**Formation energy, volume per atom and density of crystals that contain phosphorus**

Listed are 11 crystals that contain phosphorus together with their formation energy, volume per atom and density. The values were calculated in VASP 6.6.1 with PBEsol.

```
crystal         structure  formation energy (eV/atom)  volume per atom (Å³)  density (g/cm³)
AlPb2PS6            Fm-3m                      -0.234                19.587              5.6
TaCrMo2P4            Pmm2                      -0.743                13.967              8.2
In10SbAs6P3            P1                      -0.174                27.952              5.4
TiRuP               P-62m                      -1.094                13.422              7.4
MgAgP        half-Heusler                      -0.186                18.364              4.9
In4Sb2AsP              Pm                      -0.113                30.597              5.5
CuAu2PS4              I-4                      -0.090                19.042              6.7
CdSnP2               P3m1                       0.002                25.346              4.8
Na2Co3P2Cl2          C2/c                      -0.424                16.657              3.9
Li6AsPO8              P23                      -2.123                 9.892              2.9
LuPO3                R-3c                      -2.111                12.714              6.6
```

Crystals with a larger volume per atom tend, on the whole, to have a higher formation energy as well. The tendency does not hold for In10SbAs6P3 and CuAu2PS4. With a volume per atom of 27.952 Å³, In10SbAs6P3 exceeds CuAu2PS4 (19.042 Å³) in this respect, but its formation energy of -0.174 eV/atom is lower than that of CuAu2PS4, which is -0.090 eV/atom.